**Computed density and volume per atom for crystals that contain scandium**

Using PET-MAD-S 1.6 as implemented in UPET, we computed the density and volume per atom of 8 crystals that contain scandium. The table below summarizes these values. The column for mean atomic mass is derived from each formula and does not depend on the calculations.

```
crystal	structure	mean atomic mass (u)	density (g/cm³)	volume per atom (Å³)
Sc3CoC4	Immm	30	4.56	11.01
LaSc4Al2N7	I4mm	34	4.77	11.71
Sc2AlGaN4	P4mm	30	4.96	10.15
LaScO3	P6_3/mmc	46	5.14	14.98
ScTe	rock salt	86	5.64	25.40
Sc2InNi2	P4/mbm	64	6.34	16.87
Sc2Ga3BiN6	P3m1	49	7.37	11.11
Sc2TaBiN4	P-6m2	67	9.10	12.23
```

There is a broad tendency for the mean atomic mass to be higher in crystals whose volume per atom is larger. An exception is LaSc4Al2N7: its volume per atom is larger than that of Sc2Ga3BiN6 (11.71 Å³ against 11.11 Å³), yet its mean atomic mass is lower (34 u against 49 u). Of all the entries, ScTe reaches the largest volume per atom, 25.40 Å³, whereas Sc2AlGaN4 shows the smallest, 10.15 Å³. Averaged over the 4 crystals that contain nitrogen, the volume per atom is 11.30 Å³, compared with 17.07 Å³ for the remaining ones.